Using UPET 0.3.1 with PET-OMAD-S+D3(BJ), we computed the elastic constant C33 and Poisson's ratio of 8 crystals that contain selenium. The table summarizes the results.

| crystal | C33 (GPa) | Poisson's ratio |
|---|---|---|
| Be2SeS (I-42d) | 143 | 0.228 |
| Mg5TeSe4 (I4/m) | 136 | 0.228 |
| WMoSe2S2 (P-6m2) | 103 | 0.234 |
| BiSbSe3 (R3m) | 70 | 0.284 |
| LiGaSe2 (P-3m1) | 74 | 0.303 |
| Zn5Te3Se2 (I-4m2) | 78 | 0.315 |
| Mg5Te3Se2 (I-4m2) | 51 | 0.384 |
| Cd6TeSe3S2 (P3m1) | 86 | 0.386 |

Crystals with a higher elastic constant C33 tend to have a lower Poisson's ratio. Despite an elastic constant C33 of 86 GPa, higher than the 70 GPa of BiSbSe3, Cd6TeSe3S2 has a Poisson's ratio of 0.386, which is higher than the 0.284 of BiSbSe3. Mean Poisson's ratio: 0.328 for the 4 crystals that contain tellurium, 0.262 for the others.